Entries: 15 crystals that contain nickel. Columns: shear modulus and transverse speed of sound, as calculated with PBE in CP2K.

| crystal | structure | shear modulus (GPa) | transverse speed of sound (km/s) |
|---|---|---|---|
| NiRuGe2 | P2_1 | 64.17 | 2.66 |
| TiNiGe | half-Heusler | 82.29 | 3.53 |
| Al2NiRu | P4/mmm | 101.01 | 3.82 |
| Cs2NiPd2Se4 | Fmmm | 5.14 | 1.00 |
| CoNi2Ge6 | I4/mmm | 34.40 | 2.20 |
| Ni3Ge | Cu3Au type | 83.48 | 3.06 |
| TaNiSi | half-Heusler | 73.71 | 2.74 |
| HfNiPb | half-Heusler | 73.85 | 2.47 |
| NiP2 | C2/c | 68.23 | 3.91 |
| CoNi2Sn6 | I4/mmm | 32.31 | 2.04 |
| TiNiSb | half-Heusler | 56.35 | 2.81 |
| YNiBi | half-Heusler | 48.25 | 2.37 |
| CoNiSi | half-Heusler | 13.63 | 1.48 |
| NiO | rock salt | 67.96 | 3.23 |
| TiNiSn | half-Heusler | 64.72 | 3.04 |

The shear modulus is highest for Al2NiRu and lowest for Cs2NiPd2Se4, at 101.01 GPa and 5.14 GPa. The transverse speed of sound and the shear modulus tend to rise together, with some exceptions.

The comparison between NiP2 and Ni3Ge breaks the pattern. The transverse speed of sound is 3.91 km/s for NiP2 and 3.06 km/s for Ni3Ge, but the shear modulus of NiP2, 68.23 GPa, is lower than the 83.48 GPa found for Ni3Ge. Likewise, TiNiSn has a higher transverse speed of sound than HfNiPb (3.04 km/s against 2.47 km/s) while its shear modulus (64.72 GPa) is lower than that of HfNiPb (73.85 GPa). Of the entries, 3 contain cobalt. Their shear modulus averages 26.78 GPa, that of the others 65.76 GPa.